We calculated the work function, density of states near the Fermi level and net spin moment per atom of 6 films that contain iron with MS2, running the calculations in GPAW 26.7.0. The table gathers the results. The geometry of each crystal comes from an earlier relaxation with PBEsol, a separate method.

```
crystal,crystal structure,film,work function (eV),DOS within 0.2 eV of the Fermi level (states/eV per atom),net moment per atom (μB)
AlFe(110),CsCl type,10.1 Å,4.604,0.445,0.7
LaFe2BiP(101),–,"7 Å, Bi at the surface",4.323,0.483,0.7
FeB(001),Pnma,4.0 Å,4.682,0.246,1.0
Fe2B(101),I4/mcm,6.4 Å,4.238,0.500,1.5
Ta2Fe7(001),–,"13 Å, Ta at the surface",4.901,0.890,1.7
Fe2Au(111),–,"7 Å, Fe at the surface",4.487,1.557,2.2
```

In this table, net spin moment per atom and density of states near the Fermi level tend to move in the same direction, with a larger net spin moment per atom in most cases pairing with a higher density of states near the Fermi level. FeB(001) and LaFe2BiP(101) run against this tendency. FeB(001) has the larger net spin moment per atom of the two (1.0 μB and 0.7 μB), while its density of states near the Fermi level is lower (0.246 states/eV per atom and 0.483 states/eV per atom).